**Calculated mean nearest-neighbour distance and minimum direct gap of crystals that contain tellurium**

Calculations with HSE06 in VASP 6.6.1 have now been completed for 14 crystals that contain tellurium, and the table presents the resulting mean nearest-neighbour distance and minimum direct gap.

```
crystal      structure  mean nearest-neighbour distance (Å)  minimum direct gap (eV)
Al2TeSe2            P1                                 2.41                    3.009
Li2Ga2TeSe3         C2                                 2.48                    2.938
AuIrTe2           R-3m                                 2.60                    2.021
AlCuTe2          I-42d                                 2.61                    2.196
InCuTe2          I-42d                                 2.66                    1.030
CdAg2GeTe4       I-42m                                 2.69                    0.570
GaInCdTe4          I-4                                 2.70                    1.777
GaInHgTe4          I-4                                 2.70                    1.379
Ag2Te             Cmcm                                 2.71                    1.229
LaAuTe2           Pnnm                                 2.77                    2.177
MgTe          wurtzite                                 2.80                    3.306
K3TeF            Pm-3m                                 2.86                    3.286
KLiCdTe2         I-4m2                                 3.05                    2.194
BaSrTe2           R-3m                                 3.41                    2.953
```

The values of mean nearest-neighbour distance are bounded by those of BaSrTe2 and Al2TeSe2, at 3.41 Å and 2.41 Å respectively. The data do not show any evident connection between the minimum direct gap and the mean nearest-neighbour distance.